For 8 crystals of space group P4/mmm that contain bismuth I ran r2SCAN+rVV10 calculations in the unnamed plane-wave code. The table shows the resulting density and lattice parameter a. The mean atomic mass in the table is taken from the formula and is not a calculation result.

| crystal | density (g/cm³) | mean atomic mass (u) | a (Å) |
|---|---|---|---|
| Ba6GaBiO2 | 5.9 | 113.5 | 5.412 |
| BaSr5GaBiO2 | 5.4 | 88.6 | 5.127 |
| Sr6GaBiO2 | 5.2 | 83.6 | 5.102 |
| Ba2TaBiO6 | 8.1 | 76.1 | 4.271 |
| TaPb2BiO6 | 9.9 | 90.0 | 4.217 |
| Ca2TaBiO6 | 6.4 | 56.6 | 4.191 |
| AuBi | 14.5 | 203.0 | 3.618 |
| TlBi | 11.2 | 206.7 | 3.394 |

Of all the entries, Ba6GaBiO2 comes out with the largest lattice parameter a (5.412 Å), while the smallest lattice parameter a belongs to TlBi (3.394 Å). The density and the lattice parameter a run against each other fairly well: a higher density mostly means a smaller lattice parameter a, with some exceptions. It doesn't hold for every pair. For Ba6GaBiO2 I get a density of 5.9 g/cm³ and a lattice parameter a of 5.412 Å, for Sr6GaBiO2 a density of 5.2 g/cm³ and a lattice parameter a of 5.102 Å, so Ba6GaBiO2 has the higher density but its lattice parameter a is larger. The 3 crystals that contain gallium have a mean lattice parameter a of 5.214 Å, the others one of 3.938 Å.